## Films that contain silicon compared by minimum direct gap, electron affinity and ionisation energy

Here are 11 films that contain silicon. Their minimum direct gap, electron affinity and ionisation energy were calculated with LDA in SIESTA 5.4.2. Geometries come from an earlier relaxation with r2SCAN.

```
crystal         crystal structure              film  minimum direct gap (eV)  electron affinity (eV)  ionisation energy (eV)
SiO2(100)                  rutile             6.3 Å                    4.651                     4.3                   8.952
CaLi2SiO4(100)              I-42m             5.0 Å                    3.441                     3.3                   6.748
SnSiO4(110)                C222_1            10.2 Å                    2.661                     6.1                   8.597
Zn2SiO4(010)                 Pbam            14.0 Å                    2.248                     3.5                   5.769
ZnSiN2(100)                Pna2_1            10.5 Å                    2.190                     3.5                   5.598
Si3Sn(001)                   Cmcm   4.0 Å, H-capped                    2.013                     3.1                   5.145
NaLiSiH6(110)               F-43m             7.5 Å                    1.418                     3.1                   4.524
SiC(100)                     C2/m            10.0 Å                    1.263                     3.7                   4.451
SiGe(10-10)              wurtzite  10.2 Å, H-capped                    0.835                     3.6                   4.474
CuSiAsS(11-20)                R3m             9.4 Å                    0.626                     5.0                   5.350
Si5Sn(010)                   Imm2  17.8 Å, H-capped                    0.458                     3.9                   4.324
```

Here the ionisation energy and the electron affinity look unrelated.